**Computed densities of states near the Fermi level of crystals that contain nickel**

Here are densities of states near the Fermi level for 12 crystals that contain nickel. The calculations used TPSS and were carried out in VASP 6.6.1. Geometries were taken from a PBE relaxation done beforehand. The mean atomic mass follows directly from the formula of each crystal.

| crystal | mean atomic mass (u) | DOS within 0.2 eV of the Fermi level (states/eV per atom) |
|---|---|---|
| CoNi3Si2Ge2 (Pm) | 55 | 0.30 |
| CoNi2Si6 (P-3m1) | 38 | 0.19 |
| NiWGe (P4/nmm) | 105 | 0.37 |
| CoNi2Sn6 (P-3m1) | 99 | 0.45 |
| ZrHfNiP (Pm) | 90 | 0.68 |
| Mn2Co3Ni3 (P-4m2) | 58 | 1.29 |
| Ni3Pd3Si2Ge (P-6) | 69 | 0.26 |
| TiNiGe (P4/nmm) | 60 | 0.50 |
| CeNi2SiGe (I4mm) | 72 | 1.26 |
| In3Co2Ni (P-3m1) | 87 | 0.42 |
| Ni2Ir2SiGe (P-6m2) | 100 | 0.51 |
| Ni3Cu3Sn2 (Pmm2) | 76 | 0.53 |

Knowing the mean atomic mass of a crystal here says little about its density of states near the Fermi level. The density of states near the Fermi level ranges from 0.19 states/eV per atom for CoNi2Si6 to 1.29 states/eV per atom for Mn2Co3Ni3. These calculations do not show whether each crystal can be made. Some of them exist only on paper.